I calculated the minimum direct gaps of 7 crystals of 5 elements with revPBE in FLEUR MaX-R8.1 and list the results in the table below. All structures were relaxed with PBEsol prior to the calculations reported here. The mean atomic mass in the table is not a result of the calculations but follows directly from each formula.

```
crystal       structure  minimum direct gap (eV)  mean atomic mass (u)
BaSrZrSnO6        F-43m                    4.482                  53.1
SrTiSnPbO6         P4mm                    2.685                  55.7
BaSrZrPbO6        F-43m                    2.627                  61.9
BaSrTiSnO6         P4mm                    2.282                  48.8
CaScBiTe2Se2       P2/m                    0.894                 101.0
CaYScTe2Se2        P2/m                    0.614                  83.9
CaLuScTe2Se2       P2/m                    0.563                  96.2
```

A higher mean atomic mass mostly goes along with a smaller minimum direct gap in this set. Compare SrTiSnPbO6 and BaSrTiSnO6. The mean atomic mass of SrTiSnPbO6 is higher (55.7 u against 48.8 u), but its minimum direct gap is larger (2.685 eV against 2.282 eV), contrary to the tendency. I find the largest minimum direct gap for BaSrZrSnO6 and the smallest for CaLuScTe2Se2, at 4.482 eV and 0.563 eV respectively.